**Calculated product of resistivity and mean free path and Young's modulus for crystals with the cubic Laves structure**

We look at 7 crystals with the cubic Laves structure. Their product of resistivity and mean free path and Young's modulus were calculated with r2SCAN. The code was the unnamed code.

```
crystal	resistivity × mean free path (×10⁻¹⁶ Ω m²)	Young's modulus (GPa)
LaPt2	25.250	170
LaAl2	16.445	120
LaRh2	17.507	131
YAl2	17.689	158
LuAl2	14.323	174
TaNb2	12.955	162
SrAl2	13.351	97
```

Is Young's modulus related to product of resistivity and mean free path in this table? Not in any clear way. For the 3 crystals that contain lanthanum, the mean product of resistivity and mean free path comes to 19.734 ×10⁻¹⁶ Ω m². For all other crystals, it comes to 14.579 ×10⁻¹⁶ Ω m².